Below are 9 hydrogen interstitials in crystals that contain oxygen. The columns give their maximum atomic spin moment and maximum gap near the Fermi level. These values come from HSE06@PBE calculations in GPAW 26.7.0. Before these calculations, the structures had been relaxed with PBEsol.

<table>
<tr><th>crystal</th><th>crystal structure</th><th>defect</th><th>max. spin moment of an atom (μB)</th><th>max. gap near the Fermi level (eV)</th></tr>
<tr><td>ZnCdW2O8</td><td>P2</td><td>H interstitial, cell of 25 atoms</td><td>0.637</td><td>3.28</td></tr>
<tr><td>Y2TaNbO8</td><td>C2</td><td>H interstitial, cell of 25 atoms</td><td>0.594</td><td>4.01</td></tr>
<tr><td>SiO2</td><td>P1</td><td>H interstitial, cell of 25 atoms</td><td>0.264</td><td>6.58</td></tr>
<tr><td>Si2N2O</td><td>Cmc2_1</td><td>H interstitial, cell of 41 atoms</td><td>0.256</td><td>4.67</td></tr>
<tr><td>SiGeO4</td><td>Pc</td><td>H interstitial, cell of 25 atoms</td><td>0.234</td><td>3.18</td></tr>
<tr><td>LaYH2O4</td><td>Pm</td><td>H interstitial, cell of 33 atoms</td><td>0.181</td><td>3.02</td></tr>
<tr><td>YAlO3</td><td>R32</td><td>H interstitial, cell of 41 atoms</td><td>0.157</td><td>4.68</td></tr>
<tr><td>Sr2Zr7O16</td><td>R-3</td><td>H interstitial, cell of 26 atoms</td><td>0.105</td><td>4.20</td></tr>
<tr><td>Mg3B2O6</td><td>Pnnm</td><td>H interstitial, cell of 45 atoms</td><td>0.083</td><td>3.63</td></tr>
</table>

Of all crystals here, the H interstitial in SiO2 has the largest maximum gap near the Fermi level. Its value is 6.58 eV. The smallest maximum gap near the Fermi level is that of the H interstitial in LaYH2O4, at 3.02 eV. Knowing the maximum atomic spin moment does not help to predict the maximum gap near the Fermi level for these crystals. Split the table by whether the crystals contain silicon. The 3 that do have a mean maximum gap near the Fermi level of 4.81 eV. The rest have 3.80 eV.